We calculated the band gaps of 10 crystals of two elements. The method was revPBE+D3(BJ), and the program was VASP 6.6.1. The crystal structures were relaxed beforehand with PBE. The mean atomic mass is derived from the formula of each crystal. It is not an output of the calculations.

| crystal | structure | mean atomic mass (u) | band gap (eV) |
|---|---|---|---|
| ZnCu | CsCl type | 64.5 | 0.0 |
| Al5Cu3 | Pm | 40.7 | 0.0 |
| LuH2 | fluorite | 59.0 | 0.0 |
| Ge3Sn | R3m | 84.1 | 0.0 |
| SnO2 | rutile | 50.2 | 0.7 |
| CdTe | zinc blende | 120.0 | 0.7 |
| SnO2 | Pbcn | 50.2 | 1.1 |
| AlP | zinc blende | 29.0 | 1.7 |
| BN | zinc blende | 12.4 | 4.5 |
| SiO2 | Imma | 20.0 | 5.5 |

The mean atomic mass generally decreases with increasing band gap. This holds for most, though not necessarily all, of the crystals. An example against the trend is CdTe. Its band gap of 0.7 eV exceeds the 0.0 eV of Al5Cu3. Its mean atomic mass of 120.0 u is nonetheless higher than that of Al5Cu3, which is 40.7 u.

A known tendency of revPBE+D3(BJ) is to give band gaps that are smaller than measured values.